Computed gap between filled and empty levels and defect formation energy for point defects in crystals that contain silicon

Table 1 lists the gap between filled and empty levels and defect formation energy of 9 point defects in crystals that contain silicon. I calculated all values with PBEsol in Quantum ESPRESSO.

\begin{tabular}{lrrrr}
\hline
crystal & crystal structure & defect & gap between filled and empty levels (eV) & defect formation energy (eV) \\
\hline
BaHg2Si2Se7 & Pc & Ba interstitial, cell of 25 atoms & 0.85 & -3.0 \\
SiC5 & P3m1 & C vacancy (site 1 of 5), +0.75\% biaxial strain in the (0001) plane, cell of 53 atoms & 0.33 & 0.7 \\
Sr3TaAl3Si2O14 & P321 & O interstitial, cell of 47 atoms & 4.30 & 1.2 \\
Si5Ge3Sn4 & Cm & Ge vacancy (next to 3 Si and 1 Sn), cell of 35 atoms & 0.00 & 1.6 \\
TiSiC2 & P6\_3mc & Si-on-C antisite (next to 3 Si and 1 Ti), cell of 32 atoms & 0.03 & 2.5 \\
CaLi2SiO4 & I-42m & Ca-on-Li antisite, cell of 32 atoms & 0.00 & 3.1 \\
Si4Ge & R3m & Ge vacancy (site 2 of 2), cell of 29 atoms & 0.00 & 3.4 \\
Si3N4 & P31c & N vacancy (site 1 of 4), cell of 27 atoms & 0.33 & 5.7 \\
SiO2 & P1 & O vacancy (site 3 of 8), cell of 23 atoms & 5.05 & 5.7 \\
\hline
\end{tabular}

Across this set, the defect formation energy does not follow the gap between filled and empty levels in any clear way. All defects are neutral, and their energies refer to atoms exchanged with the pure elements.